## Table of gallium-doped crystals that contain oxygen with their change in volume per atom, distance to the site's neighbours and substitution energy

For 9 gallium-doped crystals that contain oxygen, the table gives change in volume per atom, distance to the site's neighbours and substitution energy. Everything in it was computed with MACE-MPA-0 in MACE.

| crystal | crystal structure | defect | change in volume (%) | mean distance to neighbours (Å) | substitution energy (eV) |
|---|---|---|---|---|---|
| ScIn3O6 | R3 | Ga-doped, cell of 30 atoms | -2.261 | 2.076 | -0.41 |
| TiZn2O4 | P4_122 | Ga-doped, cell of 28 atoms | -0.209 | 1.911 | -0.29 |
| SiGe2SnO8 | Cmm2 | Ga-doped, cell of 24 atoms | 0.666 | 1.984 | 0.25 |
| HfSiGe2O8 | Pmmm | Ga-doped, cell of 36 atoms | 0.820 | 2.012 | 0.40 |
| Mg5Zn3O8 | C2/m | Ga-doped, cell of 32 atoms | 0.973 | 2.059 | 0.72 |
| Mg3CdO4 | P-4m2 | Ga-doped, cell of 32 atoms | 0.334 | 1.910 | 1.51 |
| TiCdAg2O4 | P-3m1 | Ga-doped, cell of 32 atoms | 0.033 | 2.080 | 2.77 |
| Li2Al3AgO6 | C2/m | Ga-doped, cell of 36 atoms | 0.909 | 2.018 | 2.92 |
| Zn2SiO4 | I-42d | Ga-doped, cell of 28 atoms | 2.282 | 1.858 | 4.14 |

At the top end for substitution energy is Ga-doped Zn2SiO4 with 4.14 eV. At the bottom is Ga-doped ScIn3O6 with -0.41 eV. Broadly, the crystals with a higher substitution energy are the ones with a larger change in volume per atom, though there are exceptions. It doesn't hold for Ga-doped TiCdAg2O4 and Ga-doped HfSiGe2O8. With 2.77 eV against 0.40 eV, Ga-doped TiCdAg2O4 has the higher substitution energy of the two, yet its change in volume per atom (0.033 %) is smaller than that of Ga-doped HfSiGe2O8 (0.820 %). Note on the defects: they are neutral, and the reference for added or removed atoms is the pure elements.